For 8 crystals that contain hafnium, the table gives band gap and effective electron mass. Everything in it was computed with optB88-vdW in CP2K 2026.2. The crystal structures were relaxed beforehand with a different method, PBEsol. Mean atomic mass is just worked out from the formula, so it isn't a computed result like the other columns.

| crystal | structure | mean atomic mass (u) | band gap (eV) | electron mass (mₑ) |
|---|---|---|---|---|
| Zr3HfO8 | I-42m | 48 | 4.26 | 0.816 |
| ZrHfO4 | Pc | 56 | 3.83 | 1.430 |
| ZrHfO4 | I-4m2 | 56 | 4.15 | 0.652 |
| ZrHf3O8 | I-42m | 63 | 4.58 | 0.868 |
| Hf4SeS7 | R3m | 85 | 0.49 | 0.284 |
| HfSi5C6 | P3m1 | 33 | 1.16 | 0.467 |
| ZrHfO4 | I4_1/a | 56 | 4.42 | 0.840 |
| Rb4HfSe4 | P-43m | 93 | 2.50 | 0.378 |

Crystals with a larger effective electron mass mostly have a larger band gap as well, though not in every case. A case that breaks the pattern is ZrHfO4 (Pc). Its effective electron mass is larger than that of Zr3HfO8 (1.430 mₑ vs. 0.816 mₑ), and still its band gap is smaller, 3.83 eV against 4.26 eV for Zr3HfO8. The band gap ranges from 0.49 eV for Hf4SeS7 up to 4.58 eV for ZrHf3O8. Split the table by whether the crystals contain oxygen: the 5 that do average 4.25 eV in band gap, the others 1.38 eV.